Computed maximum atomic spin moment, work function and density of states near the Fermi level for films that contain manganese

The table lists the maximum atomic spin moment, work function and density of states near the Fermi level of 21 films that contain manganese, calculated with PBEsol in the unnamed plane-wave code.

| crystal | crystal structure | film | max. spin moment of an atom (μB) | work function (eV) | DOS within 0.2 eV of the Fermi level (states/eV per atom) |
|---|---|---|---|---|---|
| KMnCoAs2(100) | I-4m2 | 3.8 Å | 3.2 | 4.275 | 0.50 |
| Mn2P(10-10) | P-62m | 20.8 Å | 2.5 | 4.422 | 0.87 |
| MnCo2Ni2Pt2W(110) | – | 8 Å, W at the surface | 2.6 | 5.271 | 1.17 |
| MnAlGaCo(110) | – | 8 Å, Ga at the surface | 2.9 | 4.805 | 0.81 |
| Mn3Ni3Sn2(0001) | – | 8 Å, Ni at the surface | 2.5 | 4.676 | 0.81 |
| Mn3Co3H2F10(100) | – | 10 Å, H at the surface | 4.2 | 4.373 | 0.48 |
| MnCoNiSi(110) | – | 8 Å, Ni at the surface | 3.5 | 4.840 | 0.53 |
| MnAlInCo(110) | – | 8 Å, In at the surface | 2.6 | 4.338 | 0.81 |
| Mn5Pd3Pt2Ge5(10-10) | – | 10 Å, Pt at the surface | 3.6 | 4.759 | 0.50 |
| Mn3Co3Br2F10(100) | – | 10 Å, Br at the surface | 4.1 | 5.309 | 0.44 |
| MnAlCo2(110) | Heusler | 4.0 Å | 2.6 | 4.772 | 1.42 |
| ScMnNi2P2(010) | Pmc2_1 | 6.9 Å | 2.7 | 3.127 | 0.65 |
| MnCoP(010) | Pnma | 3.4 Å | 2.8 | 4.626 | 0.85 |
| Mn3Sn(0001) | – | 8 Å, Mn at the surface | 2.6 | 4.517 | 1.13 |
| MnCoSb4(110) | P2/m | 11.4 Å | 3.0 | 4.529 | 0.58 |
| MnPdGe(10-10) | – | 10 Å, Pd at the surface | 3.5 | 4.545 | 0.46 |
| BaMn2P2(101) | I4/mmm | 3.6 Å | 2.6 | 3.980 | 0.92 |
| MnAlCoSn(110) | – | 8 Å, Sn at the surface | 2.4 | 4.349 | 0.73 |
| MnAl(101) | P4/mmm | 12.8 Å | 2.7 | 4.689 | 0.69 |
| ScMnGa2Ni4(100) | – | 8 Å, Sc at the surface | 2.9 | 3.913 | 0.65 |
| Mn2Fe2Co(100) | C2/m | 11.5 Å | 2.8 | 4.157 | 1.24 |

Maximum atomic spin moment and density of states near the Fermi level broadly run against each other in this set, with a larger maximum atomic spin moment usually matched by a lower density of states near the Fermi level. The tendency does not hold for Mn2Fe2Co(100) and MnAlCoSn(110). Although Mn2Fe2Co(100) has a larger maximum atomic spin moment (2.8 μB, against 2.4 μB for MnAlCoSn(110)), its density of states near the Fermi level of 1.24 states/eV per atom is higher than the 0.73 states/eV per atom of MnAlCoSn(110).